# Minimum direct gap and effective electron mass across crystals of four elements

Using Quantum ESPRESSO 7.5 at the PBEsol level, we have calculated the minimum direct gap and effective electron mass of 11 crystals of four elements, and the table below sets them side by side. Only the mean atomic mass stands apart from the calculated values, because it is determined by the formula.

```
crystal,structure,minimum direct gap (eV),electron mass (mₑ),mean atomic mass (u)
YSc3In2N6,C2/m,0.66,0.31,44.79
Mg4HfTiS8,P222_1,1.02,1.07,41.43
NaAgBrF,R3m,1.17,0.34,57.44
ScZn2Se3F,P-6m2,1.22,0.40,61.66
Zn3BeSeS3,R3m,1.83,0.18,47.54
SrLi2Nb2O7,I4/mmm,2.00,0.41,33.28
YAlGa2N4,P3m1,2.05,0.22,38.92
BaSrTi2O6,R3m,2.13,0.77,41.67
Sc3Al4GaN8,Cm,3.20,0.34,26.54
Mg2Al3GaO8,Cm,3.39,0.33,23.38
SrLi2SiO4,P3_121,4.94,0.60,24.20
```

- On the whole, crystals with a larger minimum direct gap tend to have a lower mean atomic mass, although the trend is not without exceptions.
- Looking closely, ScZn2Se3F and YSc3In2N6 do not fit the pattern. The minimum direct gap is 1.22 eV for ScZn2Se3F and 0.66 eV for YSc3In2N6, while the mean atomic mass is 61.66 u for ScZn2Se3F and 44.79 u for YSc3In2N6, so the mean atomic mass of ScZn2Se3F is higher.
- The crystals Zn3BeSeS3 and Mg4HfTiS8 also go against the tendency. With 1.83 eV against 1.02 eV, Zn3BeSeS3 has the larger minimum direct gap of the two, but its mean atomic mass (47.54 u) is higher than the 41.43 u of Mg4HfTiS8.
- Of the crystals in the table, SrLi2SiO4 has the largest minimum direct gap, 4.94 eV, and YSc3In2N6 the smallest, 0.66 eV.